Here we gather the calculated mean nearest-neighbour distance, surface energy, density of states near the Fermi level and work function of 9 films that contain oxygen. Every value was obtained with r2SCAN using the unnamed code.

| crystal | crystal structure | film | mean nearest-neighbour distance (Å) | surface energy (J/m²) | DOS within 0.2 eV of the Fermi level (states/eV per atom) | work function (eV) |
|---|---|---|---|---|---|---|
| CsSeO4(001) | I4_1/amd | 3.6 Å | 1.938 | 0.143 | 1.56 | 7.68 |
| Ba2Cu3O5(100) | Cmmm | 4.0 Å | 2.006 | 0.820 | 0.48 | 3.91 |
| TiIrO4(010) | Cmmm | 9.7 Å | 1.927 | 1.100 | 0.46 | 5.95 |
| AuO(001) | C2/c | 10.2 Å | 1.984 | 1.178 | 0.70 | 5.93 |
| CrAg2O2(10-10) | P-3m1 | 5.0 Å | 2.019 | 1.204 | 0.30 | 4.70 |
| ZrO(10-11) | P-62m | 7.8 Å | 2.121 | 1.689 | 0.29 | 3.16 |
| Zr3O2(10-11) | R-3c | 13.8 Å | 2.208 | 1.776 | 0.44 | 2.92 |
| IrO2(001) | Pa-3 | 4.9 Å | 1.909 | 2.012 | 0.77 | 5.52 |
| Ti2O(10-10) | CdI2 type | 7.7 Å | 2.061 | 2.946 | 1.45 | 3.76 |

Of all the crystals in the table, CsSeO4(001) has the largest work function, at 7.68 eV, whereas Zr3O2(10-11) has the smallest work function, at 2.92 eV. On the whole, the work function and the mean nearest-neighbour distance move in opposite directions: where the work function is larger, the mean nearest-neighbour distance is mostly smaller, with some exceptions. Compare CsSeO4(001) with IrO2(001): CsSeO4(001) has the larger work function, 7.68 eV against 5.52 eV, while its mean nearest-neighbour distance of 1.938 Å is larger than the 1.909 Å of IrO2(001).